The following table gives the ionisation energy and minimum direct gap of 14 films that contain nitrogen, as calculated in the unnamed code with r2SCAN+rVV10.

```
crystal          crystal structure                    film  ionisation energy (eV)  minimum direct gap (eV)
ZnMoN2(11-20)             P6_3/mmc                   5.8 Å                    4.08                    0.305
ScInN2(110)                 P4/mmm                   4.5 Å                    3.88                    0.852
Y2ScGaN4(11-20)                R3m                   8.2 Å                    3.25                    1.048
LaY4N5(11-20)                 R-3m                   7.0 Å                    2.84                    1.148
YScInN3(110)                  I4mm                   9.4 Å                    3.82                    1.222
Al4As3N(10-10)                   –  14 Å, N at the surface                    4.96                    1.385
YScIn2N4(11-20)                  –   7 Å, Y at the surface                    4.25                    1.492
AlGa3PN3(010)                   Cm                   8.3 Å                    5.27                    1.608
ZrZnN2(11-20)                 P3m1                   4.9 Å                    4.32                    2.091
ScN(110)               zinc blende                  10.3 Å                    3.78                    2.123
AlN(110)               zinc blende                   4.6 Å                    5.33                    2.709
ScAlN2(010)                 Pna2_1                  10.3 Å                    4.78                    2.953
MgCN2(11-20)              P6_3/mmc                   8.1 Å                    5.33                    3.607
KCSN(010)                     Pbcm                  16.4 Å                    6.19                    4.621
```

In most cases, a higher ionisation energy goes together with a larger minimum direct gap. Compare Al4As3N(10-10) and ScN(110): the ionisation energy is higher for Al4As3N(10-10) (4.96 eV as opposed to 3.78 eV), yet the minimum direct gap of Al4As3N(10-10) is smaller, at 1.385 eV against 2.123 eV. The ionisation energy of AlGa3PN3(010) (5.27 eV) is close to that of MgCN2(11-20) (5.33 eV), but the minimum direct gap is clearly different, at 1.608 eV against 3.607 eV.